### Films that contain antimony compared by mean nearest-neighbour distance and surface energy

None of the numbers in this table were measured. They are the mean nearest-neighbour distance and surface energy of 16 films that contain antimony, computed with SevenNet-0 in SevenNet.

\begin{tabular}{lrrrr}
\hline
crystal & crystal structure & film & mean nearest-neighbour distance (Å) & surface energy (J/m²) \\
\hline
In3SbAsP(100) & Imm2 & 4.4 Å & 2.623 & 0.3 \\
Ga2SbP(11-20) & P3m1 & 4.1 Å & 2.413 & 0.3 \\
InNi2Sb(100) & Pmn2\_1 & 7.6 Å & 2.526 & 0.8 \\
B2SbP(11-20) & P3m1 & 5.2 Å & 1.961 & 0.6 \\
AlInBiSb(11-20) & R3m & 6.9 Å & 2.739 & 0.3 \\
GaInSbP(11-20) & P3m1 & 4.3 Å & 2.480 & 0.2 \\
NiSnSb2(11-20) & R3m & 4.2 Å & 2.468 & 0.4 \\
GaSb(11-20) & wurtzite & 4.4 Å & 2.638 & 0.3 \\
In2SbAs(11-20) & R3m & 4.5 Å & 2.695 & 0.3 \\
ScPdSb(110) & half-Heusler & 6.7 Å & 2.688 & 1.0 \\
Al2Ga3Sb2As3(100) & I-4m2 & 4.2 Å & 2.478 & 0.4 \\
AlSb(110) & zinc blende & 6.5 Å & 2.665 & 0.4 \\
InSb(11-20) & wurtzite & 4.7 Å & 2.817 & 0.3 \\
La2Sb(100) & I4/mmm & 9.1 Å & 3.267 & 0.5 \\
AlIn4Sb2P3(010) & R3m & 4.3 Å & 2.545 & 0.4 \\
CoAuSb4(110) & P2/m & 12.7 Å & 2.530 & 0.4 \\
\hline
\end{tabular}

Of all the crystals in the table, La2Sb(100) has the largest mean nearest-neighbour distance, at 3.267 Å, and B2SbP(11-20) has the smallest, at 1.961 Å. Among these crystals, no consistent link between the surface energy and the mean nearest-neighbour distance stands out.